The density of states near the Fermi level and Fermi velocity of crystals of space group R3m

The table summarizes r2SCAN results from the unnamed code for the density of states near the Fermi level and Fermi velocity of 14 crystals of space group R3m. The crystal structures had been relaxed beforehand with PBE. The mean atomic mass is not a calculated result but follows directly from the chemical formula.

```
crystal   DOS within 0.2 eV of the Fermi level (states/eV per atom)  mean Fermi velocity (×10⁵ m/s)  mean atomic mass (u)
MgRuBiP                                                        0.56                           5.109                    91
ZnGeSb2                                                        0.20                           5.003                    95
HfNbCN                                                         0.33                           6.679                    74
ZnRuBiP                                                        0.49                           6.256                   102
ZrHfCN                                                         0.23                           8.800                    74
ErTlTeSe                                                       0.20                           0.975                   145
GaCuO2                                                         0.36                           1.739                    41
CdRuSbP                                                        0.48                           6.830                    92
InCuO2                                                         0.38                           1.835                    53
HfTiCN                                                         0.29                           6.701                    63
CdRuAsP                                                        0.68                           4.281                    80
HgRuBiP                                                        0.56                           5.145                   135
TaNbCN                                                         0.27                           8.104                    75
TaWSiC                                                         0.69                           4.322                   101
```

Knowing the density of states near the Fermi level of a crystal here tells us little about its Fermi velocity. Taken as a group, the 4 crystals that contain nitrogen show a mean Fermi velocity of 7.571 ×10⁵ m/s. For the remaining crystals the mean is 4.149 ×10⁵ m/s.